### Crystals that contain strontium compared by density, volume per atom, band gap and formation energy

Below are 10 crystals that contain strontium with their density, volume per atom, band gap and formation energy, all computed with PBEsol using CP2K 2026.2.

| crystal | density (g/cm³) | volume per atom (Å³) | band gap (eV) | formation energy (eV/atom) |
|---|---|---|---|---|
| Sr3Al6In2CdSb3 (P31m) | 4.45 | 28.16 | 0.00 | −0.1801 |
| SrSi2 (I4_1/amd) | 3.59 | 22.16 | 0.00 | −0.3741 |
| Sr2LiPt (R3m) | 4.89 | 32.01 | 0.00 | −0.4260 |
| Rb5Sr2Bi3 (I4/mmm) | 4.28 | 47.68 | 0.00 | −0.4985 |
| Ba3SrTaNbSe9 (P3m1) | 5.29 | 31.05 | 0.00 | −1.2844 |
| SrZrCO (P3m1) | 4.58 | 18.75 | 1.49 | −1.4389 |
| SrCaGe2O6 (P4/mmm) | 5.51 | 11.12 | 0.00 | −2.2325 |
| BaSrO2 (Imma) | 5.47 | 19.48 | 2.10 | −2.6471 |
| BaSrCa2Nb4O12 (I4mm) | 5.45 | 13.23 | 0.00 | −2.8768 |
| BaSrCaWO6 (I-4) | 6.32 | 14.31 | 3.08 | −2.9359 |

The density ranges from 3.59 g/cm³ for SrSi2 to 6.32 g/cm³ for BaSrCaWO6. On the whole, the formation energy is lower for crystals whose density is higher.

Not every pair fits. Although the density of SrCaGe2O6 is higher than that of BaSrCa2Nb4O12 (5.51 g/cm³, 5.45 g/cm³), its formation energy, −2.2325 eV/atom, is higher than the −2.8768 eV/atom of BaSrCa2Nb4O12. The 3 crystals that contain calcium have a mean density of 5.76 g/cm³, the others one of 4.65 g/cm³.

Expect PBEsol band gaps to be smaller than measured band gaps, as is usual for this method.